Using CP2K with LDA, I calculated the minimum direct gaps of 9 crystals of space group R3m, as listed below. I used structures that had been relaxed beforehand with PBE. The mean atomic mass was not a result of the calculations but followed from the formula.

| crystal | minimum direct gap (eV) | mean atomic mass (u) |
|---|---|---|
| Ga5As3P2 | 0.3 | 64 |
| Al4GaAs5 | 1.0 | 55 |
| YSc2In2N5 | 1.6 | 48 |
| MgGaInO4 | 1.9 | 39 |
| YSc2Ga2N5 | 1.4 | 39 |
| YSc2Al2N5 | 1.2 | 30 |
| Si4SnC5 | 2.6 | 29 |
| Si4GeC5 | 3.1 | 25 |
| GeC4 | 2.3 | 24 |

There was a general tendency for a larger minimum direct gap to go with a lower mean atomic mass. YSc2In2N5 and YSc2Al2N5 did not fit this. The minimum direct gap of YSc2In2N5 was larger (1.6 eV against 1.2 eV), but its mean atomic mass was higher, 48 u against 30 u. Si4GeC5 had the largest minimum direct gap in the table (3.1 eV), and Ga5As3P2 had the smallest minimum direct gap (0.3 eV).